## Calculated Debye temperature and volume per atom of crystals of two elements

Calculations with GFN1-xTB, run in tblite, provide the Debye temperature and volume per atom of the 10 crystals of two elements below.

\begin{tabular}{lrrr}
\hline
crystal & structure & elastic Debye temperature (K) & volume per atom (Å³) \\
\hline
SiC & I2\_12\_12\_1 & 802.7 & 11.6 \\
TiRh7 & Fm-3m & 415.9 & 14.2 \\
NbW6 & C2/m & 376.6 & 16.8 \\
Si5Sn & I-4m2 & 399.2 & 23.4 \\
Si3Ge7 & Cm & 344.8 & 23.6 \\
SiGe7 & P-43m & 311.3 & 24.0 \\
Ge4Sn & R3m & 255.2 & 25.9 \\
Ge3Sn & Fmm2 & 219.5 & 27.3 \\
Si3Sn5 & P3m1 & 207.6 & 29.1 \\
SiSn4 & R-3m & 123.3 & 31.4 \\
\hline
\end{tabular}

Of all entries, SiSn4 has the largest volume per atom (31.4 Å³) and SiC the smallest volume per atom (11.6 Å³). In most pairs of crystals, the one with the higher Debye temperature has the smaller volume per atom. Compared with NbW6, Si5Sn has a higher Debye temperature (399.2 K against 376.6 K) and still a volume per atom that is larger (23.4 Å³ against 16.8 Å³). Averaged over the 5 crystals that contain tin, the volume per atom is 27.4 Å³. The remaining crystals average 18.0 Å³.